Minimum direct gap and volume per atom of crystals of space group C2/m

We calculated the minimum direct gap and volume per atom of 14 crystals of space group C2/m with PBE in VASP 6.6.1. The results are collected in the table below.

```
crystal     minimum direct gap (eV)  volume per atom (Å³)
Cs2BrCl                         4.4                  47.3
ZnTl2SiS4                       1.2                  23.7
Na3Ag2Cl5                       2.7                  22.6
As4TeSeO4                       0.4                  19.2
SnPbO3                          1.6                  15.1
Cd2As2O7                        1.9                  14.5
HfCdO3                          2.7                  14.1
Ag2CO3                          0.5                  14.0
LuInO3                          2.6                  13.9
Na3HF2                          4.3                  13.3
AlBiO3                          1.5                  13.0
ZrHf2TiO8                       2.5                  12.3
Ga3AlN4                         1.4                   9.4
Na2LiCo3O6                      0.9                   9.2
```

There is no clear trend linking the minimum direct gap to the volume per atom in this set of crystals.